We calculated the band gap, birefringence and electronic permittivity of 12 crystals that contain oxygen. The method was PBE, and the program was Quantum ESPRESSO 7.5. Note one point about the mean atomic mass. It is taken from the formula, not calculated. The band gaps here come from PBE. They are usually smaller than measured ones.

```
crystal           structure  band gap (eV)  mean atomic mass (u)  birefringence, extraordinary less ordinary index  electronic relative permittivity
HfSnO4                F-43m          3.670                    60                                             0.000                               2.3
SiO2                 P6_222          5.567                    20                                             0.006                               2.4
ZrSiO4                 P321          4.654                    31                                             0.012                               2.5
GeO2                 P6_322          3.111                    35                                             0.009                               2.7
Na2MoO4              spinel          4.358                    29                                             0.000                               2.9
Na3IO                 Pm-3m          2.010                    42                                             0.000                               3.7
LaClO                P4/nmm          4.096                    63                                            -0.062                               4.3
ZrSnO4             I4_1/amd          2.560                    46                                             0.195                               5.1
SiPbO3     cubic perovskite          1.324                    57                                             0.000                               5.9
HfTiO4               I4_1md          2.371                    48                                             0.177                               6.0
ZrTi3O8               P-4m2          2.080                    30                                            -0.139                               6.1
HfTiPb2O6              I4mm          2.322                    74                                            -0.066                               6.5
```

HfTiPb2O6 has the highest electronic permittivity in the table, 6.5. HfSnO4 has the lowest, 2.3. The table shows a trend. When the band gap is larger, the electronic permittivity is mostly lower. Among the departures from this tendency is HfTiO4. Its band gap of 2.371 eV exceeds the 2.010 eV of Na3IO, whereas its electronic permittivity (6.0) is higher than the 3.7 found for Na3IO. Group the crystals that contain titanium. There are 3 of them, with a mean electronic permittivity of 6.2. The others average 3.5.